Band gaps, crystals that contain calcium

Calculated band gaps of 18 crystals that contain calcium. Method PBEsol+D3(BJ), program GPAW 26.7.0. Geometries come from a relaxation with r2SCAN. The mean atomic mass is not calculated but taken from the formula. Not all crystals listed here are necessarily possible to make. Some exist only on paper, and calculations like these do not settle the question.

| crystal | band gap (eV) | mean atomic mass (u) |
|---|---|---|
| CaBi2 (Cmcm) | 0.000 | 152.7 |
| CaSnBi2 (P4/mmm) | 0.000 | 144.2 |
| CaSnPb2 (P4/mmm) | 0.000 | 143.3 |
| CaI2 (Pnnm) | 3.454 | 98.0 |
| Ca2SnPI3 (P4/mmm) | 0.000 | 87.2 |
| Ca2SnPBr3 (P4/mmm) | 0.000 | 67.1 |
| Ca3SnO (Pm-3m) | 0.000 | 51.0 |
| Ca2SnPCl3 (P4/mmm) | 0.000 | 48.0 |
| CaCuP (P-62m) | 0.000 | 44.9 |
| CaZn2CdO4 (P3m1) | 0.775 | 43.4 |
| SrCaO2 (P4/mmm) | 3.296 | 39.9 |
| SrCaO2 (P4/nmm) | 3.378 | 39.9 |
| CaCdSi2O6 (C2/c) | 3.549 | 30.5 |
| BaCaGe2H4O8 (I-4) | 4.201 | 28.4 |
| CaO (rock salt) | 3.590 | 28.0 |
| CaZnSi2O6 (C2/c) | 4.208 | 25.8 |
| CaGeH2O4 (I-42d) | 4.330 | 22.3 |
| CaMgSi2O6 (C2/c) | 5.149 | 21.7 |

Mostly, a crystal with a higher mean atomic mass has a smaller band gap. CaI2 and CaCuP go against this. CaI2 has the higher mean atomic mass (98.0 u against 44.9 u) but a larger band gap (3.454 eV against 0.000 eV). For the 6 crystals that contain tin, the mean band gap is 0.000 eV, compared with 2.994 eV for the rest.